Below are 8 crystals that contain lead. Their volume per atom and formation energy were calculated with PBE. The program was GPAW 26.7.0. The mean atomic mass comes from the formula alone. No calculation was needed for it.

```
crystal        structure  mean atomic mass (u)  volume per atom (Å³)  formation energy (eV/atom)
V3Ge4Pb             Amm2                  81.3                  17.7                       0.294
Ge2SnPb3            P3m1                 147.6                  35.2                       0.206
CaPb3         Cu3Au type                 165.4                  30.5                      -0.332
HfPbO4              Cmmm                  74.9                  13.7                      -2.125
Mg3Pb3Se4S2         P4mm                  89.5                  25.1                      -0.830
SiPb3O8             Cmmm                  64.8                  12.8                      -1.157
Ba2Zr2TiPbO9        P3m1                  57.1                  14.3                      -2.938
GeSn2Pb            P-4m2                 129.3                  34.8                       0.121
```

Crystals with a larger volume per atom mostly have a higher mean atomic mass as well. The tendency does not hold for Ge2SnPb3 and CaPb3. The volume per atom of Ge2SnPb3 is 35.2 Å³, that of CaPb3 is 30.5 Å³. The mean atomic mass of Ge2SnPb3 is 147.6 u, that of CaPb3 is 165.4 u, so it is lower for Ge2SnPb3. The volume per atom ranges from 12.8 Å³ for SiPb3O8 to 35.2 Å³ for Ge2SnPb3.